**Films with (010) faces that contain silicon: surface energy and mean nearest-neighbour distance**

For 14 films with (010) faces that contain silicon, the surface energy and mean nearest-neighbour distance were calculated with SevenNet-l3i5 in SevenNet 0.13.0 and are given below.

```
crystal           crystal structure    film  surface energy (J/m²)  mean nearest-neighbour distance (Å)
Sr2Si(010)                     Pnma   5.1 Å                  0.278                                3.140
Pt2SiGe(010)                 P2_1/m   7.3 Å                  1.054                                2.433
PdSi(010)                      Pnma   6.9 Å                  1.137                                2.416
Sc2TiSiO7(010)                   Cm   4.3 Å                  1.308                                1.782
YVSi2(010)                   Pmc2_1  16.1 Å                  1.339                                2.553
TaWSi3Ge(010)                  Amm2   9.2 Å                  1.340                                2.602
Pt2Si(010)                     Pnma   5.5 Å                  1.405                                2.424
PtIrSi2(010)                 P2_1/m   7.1 Å                  1.409                                2.348
Co4SiGe3(010)                    Cm   5.5 Å                  1.464                                2.304
Ni2Pd3PtSi3(010)               Amm2  21.1 Å                  1.555                                2.370
SiGeSnN4(010)                P2_1/m   4.7 Å                  1.786                                1.793
NiPtSi2(010)                 Pmc2_1   5.7 Å                  1.801                                2.280
MoSi2C3(010)                   Imm2   4.8 Å                  1.821                                1.832
SiO2(010)                    Pna2_1  14.3 Å                  1.882                                1.607
```

Sr2Si(010) marks the upper end of the mean nearest-neighbour distance range with 3.140 Å, and SiO2(010) the lower end with 1.607 Å. Surface energy and mean nearest-neighbour distance mostly move in opposite directions in this set. Ni2Pd3PtSi3(010) and Sc2TiSiO7(010) do not follow this: Ni2Pd3PtSi3(010) has the higher surface energy (1.555 J/m² against 1.308 J/m²), but its mean nearest-neighbour distance is larger (2.370 Å against 1.782 Å).